# Crystals of the WC type: shear modulus, lattice parameter c and elastic constant C13

Here are the shear modulus, lattice parameter c and elastic constant C13 for 9 crystals of the WC type. All values were calculated with PBE, using CP2K.

```
crystal  shear modulus (GPa)  c (Å)  C13 (GPa)
NbP                   110.21  3.346        141
NbN                   208.47  2.883        132
WP                    144.30  3.209        171
TaN                   244.69  2.888        136
WC                    290.19  2.840        168
NbAs                   95.97  3.497        129
CuIr                   87.57  4.359        135
TaP                   126.95  3.329        155
MoP                   138.49  3.195        149
```

The shear modulus and the lattice parameter c mostly move in opposite directions here: when the shear modulus is higher, the lattice parameter c tends to be smaller. Compare WP and MoP: the shear modulus is higher for WP (144.30 GPa, against 138.49 GPa), but the lattice parameter c is larger (3.209 Å, against 3.195 Å). Of all the crystals here, WC has the highest shear modulus (290.19 GPa), while CuIr has the lowest (87.57 GPa). In the series NbN 208.47 GPa, NbP 110.21 GPa, NbAs 95.97 GPa, only one element changes, moving down a group of the periodic table, and the shear modulus falls at every step.